The table lists the calculated volume per atom and density of 7 crystals of space group P-6m2 that contain antimony, obtained with SevenNet-l3i5 in SevenNet 0.13.0. Mean atomic masses are taken from the formulas, not from the calculations.

| crystal | mean atomic mass (u) | volume per atom (Å³) | density (g/cm³) |
|---|---|---|---|
| Hf6BiSb | 175 | 22.231 | 13.09 |
| Y4Sb2S3 | 77 | 27.907 | 4.60 |
| BaPtSb | 151 | 30.350 | 8.28 |
| Mg14AgSb | 36 | 22.382 | 2.64 |
| Mg14CdSb | 36 | 22.818 | 2.61 |
| Ni2SbAs | 79 | 16.117 | 8.09 |
| HfTiSbP | 95 | 19.470 | 8.08 |

No clear relation between volume per atom and density appears in these data. For each crystal, density equals the mean atomic mass divided by the volume per atom. The factor 1.6605 converts u/Å³ to g/cm³. Nearly equal volume per atom does not imply similar density: Hf6BiSb and Mg14AgSb have 22.231 Å³ and 22.382 Å³, but 13.09 g/cm³ and 2.64 g/cm³. BaPtSb has the largest volume per atom in the table (30.350 Å³), and Ni2SbAs has the smallest volume per atom (16.117 Å³).